For this exercise we calculated the lattice parameter a and density of 8 crystals of space group P4/nmm that contain fluorine with SevenNet-l3i5, using SevenNet, and collected the results in the table.

| crystal | a (Å) | density (g/cm³) |
|---|---|---|
| MgHF | 3.444 | 2.56 |
| LiPbOF | 3.634 | 7.79 |
| AgPbOF | 3.824 | 9.10 |
| YOF | 3.876 | 4.96 |
| CaHF | 3.886 | 2.42 |
| SnClF | 4.018 | 4.67 |
| SrZnAsF | 4.130 | 5.20 |
| SrHF | 4.132 | 3.62 |

The lattice parameter a ranges from 3.444 Å for MgHF to 4.132 Å for SrHF. The density does not follow the lattice parameter a in any recognisable way in this set. Along MgHF 3.444 Å, CaHF 3.886 Å, SrHF 4.132 Å, where a single element is replaced by the next one down its group, the lattice parameter a increases steadily.